Formation energy and maximum zone-centre phonon frequency without LO shift of crystals that contain mercury

This table summarises the formation energy and maximum zone-centre phonon frequency without LO shift of 8 crystals that contain mercury. The values are not measured but were calculated with PBE in Quantum ESPRESSO.

<table>
<tr><th>crystal</th><th>structure</th><th>formation energy (eV/atom)</th><th>max. phonon at Γ, no LO shift (cm⁻¹)</th></tr>
<tr><td>CdHgTeSe</td><td>R3m</td><td>-0.35</td><td>148.5</td></tr>
<tr><td>HgCdTe2</td><td>P3m1</td><td>-0.29</td><td>131.5</td></tr>
<tr><td>GaInHgTe4</td><td>I-4</td><td>-0.29</td><td>193.1</td></tr>
<tr><td>Hg2TeSe</td><td>P-4m2</td><td>-0.18</td><td>135.3</td></tr>
<tr><td>Hg2SeS</td><td>P3m1</td><td>-0.15</td><td>223.9</td></tr>
<tr><td>Hg4Te3Se</td><td>R3m</td><td>-0.15</td><td>148.1</td></tr>
<tr><td>HgS</td><td>P6_3mc</td><td>-0.13</td><td>265.0</td></tr>
<tr><td>InHg</td><td>R-3m</td><td>-0.01</td><td>108.5</td></tr>
</table>

Within this set, the highest formation energy belongs to InHg (-0.01 eV/atom), while the lowest formation energy is found for CdHgTeSe (-0.35 eV/atom). No clear relation between the formation energy and the maximum zone-centre phonon frequency without LO shift is evident in this table. The mean formation energy is -0.25 eV/atom among the 5 crystals that contain tellurium and -0.10 eV/atom among those that do not.